What you see in the table are the minimum direct gap and electron affinity of 11 films that contain selenium, calculated with PBE0@PBE using GPAW. These calculations use structures that were relaxed with a different method, PBE.

| crystal | crystal structure | film | minimum direct gap (eV) | electron affinity (eV) |
|---|---|---|---|---|
| Cd4SeS3(010) | Cm | 4.2 Å | 3.9 | 3.23 |
| ZnCd2SeS2(11-20) | P3m1 | 4.1 Å | 3.9 | 3.19 |
| NaGaSe2(101) | I4/mcm | 4.9 Å | 3.4 | 1.97 |
| Zn2SeS(010) | Pmc2_1 | 13.7 Å | 3.4 | 3.42 |
| CdPbSeS(11-20) | R3m | 10.6 Å | 3.2 | 3.11 |
| Ge4Se5S3(100) | C2 | 10.2 Å | 2.9 | 3.78 |
| Ga4Se5S(010) | – | 12 Å, S at the surface | 2.9 | 3.64 |
| Ga4TeSe5(010) | – | 12 Å, Te at the surface | 2.7 | 3.48 |
| ZnCd3Te2Se2(11-20) | P3m1 | 11.1 Å | 2.6 | 3.64 |
| Ge5Te3SeS(010) | Cm | 6.2 Å | 1.8 | 3.82 |
| Pb6Te2SeS3(110) | P2/m | 11.5 Å | 1.7 | 3.72 |

The electron affinity spans from 1.97 eV for NaGaSe2(101) up to 3.82 eV for Ge5Te3SeS(010). The electron affinity and the minimum direct gap mostly pull in opposite directions here. Where the electron affinity is larger, the minimum direct gap is usually smaller. One pair that breaks the pattern is Ge4Se5S3(100) and ZnCd3Te2Se2(11-20). The electron affinity of Ge4Se5S3(100) is 3.78 eV and that of ZnCd3Te2Se2(11-20) is 3.64 eV, yet the minimum direct gap of Ge4Se5S3(100), 2.9 eV, is larger than the 2.6 eV of ZnCd3Te2Se2(11-20). Cd4SeS3(010) and NaGaSe2(101) break the pattern too. Cd4SeS3(010) has the larger electron affinity of the two (3.23 eV against 1.97 eV), but its minimum direct gap of 3.9 eV is larger than the 3.4 eV of NaGaSe2(101). Group the crystals into those that contain tellurium, 4 of them, and the others. The mean electron affinity is 3.67 eV for the first group and 3.19 eV for the second.